For 9 niobium-doped crystals we calculated the change in volume per atom and distance to the site's neighbours with r2SCAN in the unnamed plane-wave code. The values are set out in the following table.

| crystal | crystal structure | defect | change in volume (%) | mean distance to neighbours (Å) |
|---|---|---|---|---|
| TiH2 | fluorite | Nb-doped, cell of 24 atoms | 1.384 | 1.94 |
| IrO2 | P4_2/mnm | Nb-doped, cell of 24 atoms | 1.775 | 1.98 |
| GeO2 | Pbcn | Nb-doped, cell of 24 atoms | 4.200 | 2.02 |
| WN | WC type | Nb-doped, cell of 36 atoms | 0.314 | 2.21 |
| Cu2ZnSnS4 | I-42m | Nb-doped, cell of 32 atoms | -0.656 | 2.36 |
| Co3Mo | P6_3/mmc | Nb-doped, cell of 24 atoms | 0.465 | 2.56 |
| PbSe | rock salt | Nb-doped, cell of 54 atoms | -1.222 | 2.79 |
| Ag | fcc | Nb-doped, cell of 27 atoms | 0.468 | 2.90 |
| Bi | R-3m | Nb-doped, cell of 32 atoms | -3.956 | 3.00 |

Crystals whose change in volume per atom is larger mostly show a smaller distance to the site's neighbours. This does not hold for every pair. Nb-doped Ag has the larger change in volume per atom (0.468 % against -0.656 % for Nb-doped Cu2ZnSnS4), yet its distance to the site's neighbours is larger: 2.90 Å against 2.36 Å. Another exception concerns Nb-doped GeO2 and Nb-doped TiH2. Although Nb-doped GeO2 has the larger change in volume per atom of the two, 4.200 % as opposed to 1.384 %, its distance to the site's neighbours of 2.02 Å is larger than the 1.94 Å found for Nb-doped TiH2. The distance to the site's neighbours ranges from 1.94 Å for Nb-doped TiH2 to 3.00 Å for Nb-doped Bi.